**Results for crystals that contain lead: mean nearest-neighbour distance and net spin moment per atom**

The table lists the mean nearest-neighbour distance and net spin moment per atom of 8 crystals that contain lead, calculated with PBE in VASP 6.6.1.

```json
[
  {"crystal": "BaMnPbBi", "structure": "Imm2", "mean nearest-neighbour distance (Å)": 3.126, "net moment per atom (μB)": 0.02},
  {"crystal": "BaRu2PbO6", "structure": "P4/mmm", "mean nearest-neighbour distance (Å)": 2.169, "net moment per atom (μB)": 0.31},
  {"crystal": "CaRu2PbO6", "structure": "Imm2", "mean nearest-neighbour distance (Å)": 2.087, "net moment per atom (μB)": 0.32},
  {"crystal": "SrRu2PbO6", "structure": "Imm2", "mean nearest-neighbour distance (Å)": 2.112, "net moment per atom (μB)": 0.37},
  {"crystal": "CrPbO3", "structure": "cubic perovskite", "mean nearest-neighbour distance (Å)": 2.101, "net moment per atom (μB)": 0.40},
  {"crystal": "Fe2SnPbO6", "structure": "P4/mmm", "mean nearest-neighbour distance (Å)": 2.081, "net moment per atom (μB)": 0.67},
  {"crystal": "EuHfTiPbO6", "structure": "F-43m", "mean nearest-neighbour distance (Å)": 2.161, "net moment per atom (μB)": 0.70},
  {"crystal": "VCo2Pb", "structure": "Heusler", "mean nearest-neighbour distance (Å)": 2.652, "net moment per atom (μB)": 0.75}
]
```

BaMnPbBi has the largest mean nearest-neighbour distance, 3.126 Å, while Fe2SnPbO6 has the smallest, 2.081 Å. Sorting by the net spin moment per atom leaves the mean nearest-neighbour distance without a clear pattern.